### Table of maximum shift of a host atom and outward shift of the neighbours for tellurium vacancies

The following maximum shift of a host atom and outward shift of the neighbours of 12 tellurium vacancies come from calculations I ran in MACE with MACE-MPA-0.

```
crystal    crystal structure                                                defect  max. shift of a host atom (Å)  mean outward shift of neighbours (Å)
Sb2Te3                  Immm            Te vacancy (site 1 of 4), cell of 29 atoms                            1.7                                 −0.74
AgBiTeSe                 R3m                          Te vacancy, cell of 27 atoms                            1.5                                 −0.62
CaMg5Te6                  Cm            Te vacancy (site 2 of 6), cell of 23 atoms                            0.7                                 −0.51
ZrGeTe4               Cmc2_1            Te vacancy (site 1 of 4), cell of 35 atoms                            0.7                                 −0.17
Mg3Zn5Te8               Pmm2            Te vacancy (site 5 of 5), cell of 31 atoms                            0.9                                 −0.11
Y2TeO2                I4/mmm                          Te vacancy, cell of 24 atoms                            0.4                                 −0.06
PtSnTe4                 P2/m  Te vacancy (next to 1 Pt and 2 Sn), cell of 23 atoms                            0.3                                  0.03
CaPbTe2               P4/mmm  Te vacancy (next to 4 Ca and 2 Pb), cell of 31 atoms                            0.1                                  0.07
BaTe               rock salt                          Te vacancy, cell of 31 atoms                            0.1                                  0.12
AsPTe3                     –     Te vacancy (next to 3 P), sheet, cell of 29 atoms                            0.3                                  0.15
HfTe3                      –    Te vacancy (next to 4 Hf), sheet, cell of 31 atoms                            0.2                                  0.20
GeTe                     R3m                          Te vacancy, cell of 31 atoms                            0.3                                  0.30
```

Crystals with a larger maximum shift of a host atom mostly have a smaller outward shift of the neighbours. The Te vacancy in GeTe and the Te vacancy in CaPbTe2 go against this: the Te vacancy in GeTe has the larger maximum shift of a host atom of the two (0.3 Å against 0.1 Å), yet its outward shift of the neighbours is larger (0.30 Å against 0.07 Å).